Calculations with PBEsol in VASP supplied the net spin moment per atom, density of states near the Fermi level and mean nearest-neighbour distance shown below for 11 crystals of space group P4mm.

```
crystal,net moment per atom (μB),DOS within 0.2 eV of the Fermi level (states/eV per atom),mean nearest-neighbour distance (Å)
Ti2Ta2NiRu5,0.06,0.73,2.617
Fe4SbAs,1.16,0.95,2.450
AlFeCoNi,1.09,0.92,2.431
Ba2CoNiTe4,0.00,0.62,2.759
ZnCo3Au3Pd,0.68,1.04,2.648
V2Mn2SiGe,0.49,0.70,2.373
ScMnCoMo,0.27,0.91,2.562
VBiO3,0.37,0.45,2.012
CoCu2Sn,0.18,0.61,2.519
Mn2Au2SbAs,0.05,0.52,2.648
Al5CoNi3Cu,0.03,0.40,2.475
```

There is a general tendency for the density of states near the Fermi level to be higher in crystals with a larger net spin moment per atom. Compared with Ti2Ta2NiRu5, VBiO3 has the larger net spin moment per atom (0.37 μB against 0.06 μB) and yet the lower density of states near the Fermi level (0.45 states/eV per atom against 0.73 states/eV per atom).

V2Mn2SiGe and ScMnCoMo also depart from the tendency: V2Mn2SiGe has the larger net spin moment per atom (0.49 μB against 0.27 μB), yet its density of states near the Fermi level of 0.70 states/eV per atom is lower than the 0.91 states/eV per atom of ScMnCoMo. The net spin moment per atom is largest for Fe4SbAs and smallest for Ba2CoNiTe4, the two values being 1.16 μB and 0.00 μB.